This table covers 9 sulfur vacancies in crystals that contain sulfur. The columns give defect formation energy and density of states near the Fermi level, calculated with PBE+D3(BJ) using the unnamed plane-wave code.

| crystal | crystal structure | defect | defect formation energy (eV) | DOS within 0.4 eV of the Fermi level (states/eV per atom) |
|---|---|---|---|---|
| TaSnS4 | P2/m | S vacancy (next to 2 Sn and 1 Ta), cell of 23 atoms | 1.267 | 0.3 |
| HfNb2SnS8 | P3m1 | S vacancy (site 8 of 8), cell of 47 atoms | 1.749 | 0.3 |
| VMoS4 | P-6m2 | S vacancy (next to 3 V), cell of 23 atoms | 2.048 | 0.2 |
| ZrHf2Nb2S10 | Cm | S vacancy (site 4 of 10), cell of 29 atoms | 2.786 | 0.3 |
| Ta3NbSeS7 | P3m1 | S vacancy (site 6 of 7), cell of 35 atoms | 2.994 | 0.6 |
| TaWS4 | Cm | S vacancy (site 1 of 4), cell of 35 atoms | 3.562 | 0.4 |
| TaMoSeS3 | P3m1 | S vacancy (site 2 of 3), cell of 23 atoms | 3.568 | 0.4 |
| ZrTi2Se5S | P3m1 | S vacancy, cell of 35 atoms | 3.756 | 0.4 |
| LiTi3S6 | P-3m1 | S vacancy (site 3 of 3), cell of 39 atoms | 3.917 | 0.5 |

As a tendency, a higher density of states near the Fermi level goes with a higher defect formation energy. The S vacancy in Ta3NbSeS7 and the S vacancy in ZrTi2Se5S go against the tendency. The density of states near the Fermi level is higher for the S vacancy in Ta3NbSeS7, at 0.6 states/eV per atom against 0.4 states/eV per atom. Its defect formation energy is still lower, at 2.994 eV against 3.756 eV.

All defects are treated as neutral. The energies refer to exchange of atoms with the pure elements.